The table below lists elastic constant C13 and maximum zone-centre phonon frequency without LO shift for 16 crystals of space group P-3m1, calculated with PBE+D3(BJ) in VASP 6.6.1.

```
crystal      C13 (GPa)  max. phonon at Γ, no LO shift (cm⁻¹)
SnBi2Sb2Te7      29.83                                 164.1
ReTeSe           37.16                                 243.6
GaInTeSe         12.20                                 248.2
GaInSe2          10.95                                 263.7
NbTeSe           18.29                                 266.9
TiSnSe4          16.70                                 270.6
HfTiTe4          18.24                                 272.2
Hf2TiSe6         10.94                                 280.6
In2S3            16.53                                 290.8
PtSn2S6          19.95                                 357.8
Re2Se3S          30.83                                 363.2
ZrTiS4            8.27                                 368.2
GeSeS            15.19                                 374.0
Sc2Zn2S5         23.47                                 380.4
ReTeS            30.36                                 399.1
Al2S3            10.05                                 472.7
```

Maximum zone-centre phonon frequency without LO shift is highest for Al2S3 (472.7 cm⁻¹) and lowest for SnBi2Sb2Te7 (164.1 cm⁻¹). Knowing elastic constant C13 gives no clear indication of maximum zone-centre phonon frequency without LO shift for these crystals. Averaged over the 8 crystals that contain sulfur, maximum zone-centre phonon frequency without LO shift is 375.8 cm⁻¹. Over the other crystals it is 251.2 cm⁻¹. For SnBi2Sb2Te7 and ReTeS, elastic constant C13 is nearly equal at 29.83 GPa and 30.36 GPa, while maximum zone-centre phonon frequency without LO shift differs clearly, 164.1 cm⁻¹ against 399.1 cm⁻¹.